### A table of crystals of four elements with their bulk modulus, shear modulus and minimum optical phonon frequency

Calculations with PET-OMAD-S in UPET supply the bulk modulus, shear modulus and minimum optical phonon frequency of 12 crystals of four elements, and these values make up the table below. Unlike the other columns, the mean atomic mass is not calculated but obtained from the formula of each crystal.

| crystal | bulk modulus (GPa) | mean atomic mass (u) | shear modulus (GPa) | min. optical phonon at Γ (cm⁻¹) |
|---|---|---|---|---|
| Rb2TiBr2Cl4 (Imm2) | 13.1 | 58 | 7 | 22.6 |
| NbBiAs2I2 (Imm2) | 15.7 | 118 | 11 | 32.8 |
| Mg2Hg2Te3Se (Fmm2) | 39.0 | 114 | 11 | 14.8 |
| Mg2Zn2TeSe3 (Pm) | 48.8 | 68 | 17 | 43.9 |
| Pb6Te2Se3S (Pm) | 46.7 | 147 | 23 | 25.1 |
| Li2Mg3As2Te (P4/mmm) | 47.6 | 46 | 23 | -99.2 |
| Al2InBSb4 (Pmm2) | 54.9 | 83 | 27 | 35.6 |
| AlGa2Sb2P (P3m1) | 56.1 | 73 | 29 | 40.7 |
| Al3Ga5As5P3 (P3m1) | 69.2 | 56 | 38 | 30.0 |
| Y2Sc3GaN6 (R3) | 147.0 | 39 | 59 | 90.4 |
| Y2Al3Ga3N8 (Pm) | 157.5 | 36 | 103 | 93.9 |
| HfSiGe4N8 (R3m) | 240.4 | 44 | 126 | 148.0 |

A general tendency may be observed here: the higher the bulk modulus, the higher, as a rule, the minimum optical phonon frequency. The tendency does not hold in every case. Compare Li2Mg3As2Te and NbBiAs2I2: the former has the higher bulk modulus (47.6 GPa against 15.7 GPa), but its minimum optical phonon frequency is lower (-99.2 cm⁻¹ against 32.8 cm⁻¹). A second exception is found in Al3Ga5As5P3 and Mg2Zn2TeSe3: Al3Ga5As5P3 has the higher bulk modulus (69.2 GPa against 48.8 GPa), yet its minimum optical phonon frequency of 30.0 cm⁻¹ is lower than that of Mg2Zn2TeSe3, which is 43.9 cm⁻¹. Among these crystals, HfSiGe4N8 has the highest minimum optical phonon frequency and Li2Mg3As2Te the lowest. A negative value in the table of phonon frequencies stands for an imaginary frequency. Such a value tells us that the structure is unstable in this form.